# Calculated lattice thermal conductivity at 300 K, Debye temperature and maximum zone-centre phonon frequency without LO shift of crystals that contain boron

Here we collect 7 crystals that contain boron together with their lattice thermal conductivity at 300 K, Debye temperature and maximum zone-centre phonon frequency without LO shift. Every value was calculated with PET-OMat-S, using UPET 0.3.1.

| crystal | lattice thermal conductivity at 300 K (W/(m K)) | elastic Debye temperature (K) | max. phonon at Γ, no LO shift (cm⁻¹) |
|---|---|---|---|
| GaBP2 (P-4m2) | 70.54 | 591.1 | 662.7 |
| BP (wurtzite) | 358.27 | 1050.2 | 799.4 |
| LiPbBO4 (I-4) | 6.69 | 354.0 | 875.2 |
| BP (zinc blende) | 409.30 | 1020.9 | 798.0 |
| LiSnBO4 (I-4) | 7.81 | 464.9 | 886.8 |
| InBN2 (I-42d) | 18.76 | 655.6 | 798.7 |
| AlGa2BN4 (P-42m) | 69.04 | 820.1 | 739.2 |

The Debye temperature ranges from 354.0 K for LiPbBO4 up to 1050.2 K for BP (wurtzite). Crystals with a higher lattice thermal conductivity at 300 K mostly have a higher Debye temperature as well. One exception: GaBP2 has a higher lattice thermal conductivity at 300 K than InBN2 (70.54 W/(m K) against 18.76 W/(m K)), while its Debye temperature is lower (591.1 K against 655.6 K). The 3 crystals that contain phosphorus have a mean Debye temperature of 887.4 K, the others one of 573.6 K.